Films with (10-10) faces that contain cadmium and their surface energy and band gap

For 8 films with (10-10) faces that contain cadmium, the surface energy and band gap were calculated with PBE. The program used was Quantum ESPRESSO. The table below shows the results.

```json
[
  {"crystal": "InCd3(10-10)", "crystal structure": "R-3m", "film": "3.9 Å", "surface energy (J/m²)": 0.42, "band gap (eV)": 0.0},
  {"crystal": "CdSn2Te3(10-10)", "crystal structure": "P-3m1", "film": "11.6 Å", "surface energy (J/m²)": 0.26, "band gap (eV)": 0.3},
  {"crystal": "Cd6Te5Se(10-10)", "crystal structure": "P31m", "film": "13.9 Å", "surface energy (J/m²)": 0.17, "band gap (eV)": 1.2},
  {"crystal": "CsCdBr3(10-10)", "crystal structure": "P6_3/mmc", "film": "13.7 Å", "surface energy (J/m²)": 0.06, "band gap (eV)": 3.0},
  {"crystal": "CdS(10-10)", "crystal structure": "P6_3mc", "film": "3.6 Å", "surface energy (J/m²)": 0.25, "band gap (eV)": 1.8},
  {"crystal": "CdTe(10-10)", "crystal structure": "wurtzite", "film": "4.0 Å", "surface energy (J/m²)": 0.16, "band gap (eV)": 1.7},
  {"crystal": "CdZnS2(10-10)", "crystal structure": "P6_3mc", "film": "6.9 Å", "surface energy (J/m²)": 0.37, "band gap (eV)": 1.5},
  {"crystal": "Mg3Cd3Te2SeS3(10-10)", "crystal structure": "P31m", "film": "13.0 Å", "surface energy (J/m²)": 0.24, "band gap (eV)": 1.8}
]
```

Crystals with a larger band gap mostly have a lower surface energy. This is a tendency, not a strict rule. CdS(10-10) and Cd6Te5Se(10-10) do not follow this tendency. CdS(10-10) has the larger band gap (1.8 eV against 1.2 eV), but its surface energy is higher (0.25 J/m² against 0.17 J/m²). Among these crystals, the band gap ranges from 0.0 eV for InCd3(10-10) to 3.0 eV for CsCdBr3(10-10).